For 10 bromine-doped crystals, the table gives the substitution energy and distance to the site's neighbours. These are calculated values, obtained with PBE in GPAW 26.7.0.

| crystal | crystal structure | defect | substitution energy (eV) | mean distance to neighbours (Å) |
|---|---|---|---|---|
| Ta4SeS | – | Br-doped, sheet, cell of 24 atoms | 0.955 | 3.205 |
| GaTe | – | Br-doped, sheet, cell of 36 atoms | 0.369 | 2.727 |
| GeS | – | Br-doped, sheet, cell of 32 atoms | 0.879 | 2.882 |
| AlInS3 | R3c | Br-doped, cell of 30 atoms | 0.869 | 2.923 |
| Sn2SbCl | R-3m | Br-doped, cell of 28 atoms | 0.199 | 3.256 |
| SnS2 | Fd-3m | Br-doped, cell of 24 atoms | -0.113 | 2.922 |
| GeBi2Te4 | – | Br-doped, sheet, cell of 28 atoms | -0.096 | 3.111 |
| Hf2CS | R-3m | Br-doped, cell of 28 atoms | 2.343 | 2.807 |
| Mg2ZnCl6 | – | Br-doped, sheet, cell of 27 atoms | 0.373 | 2.636 |
| BiSb3Te6 | – | Br-doped, sheet, cell of 20 atoms | -0.123 | 3.072 |

We see no clear trend linking the substitution energy to the distance to the site's neighbours in this set. If we split the table, the 5 crystals that contain sulfur come to a mean substitution energy of 0.987 eV, compared with 0.144 eV for the remaining ones. Defects are taken as neutral, and atoms removed or added are exchanged with the pure elements.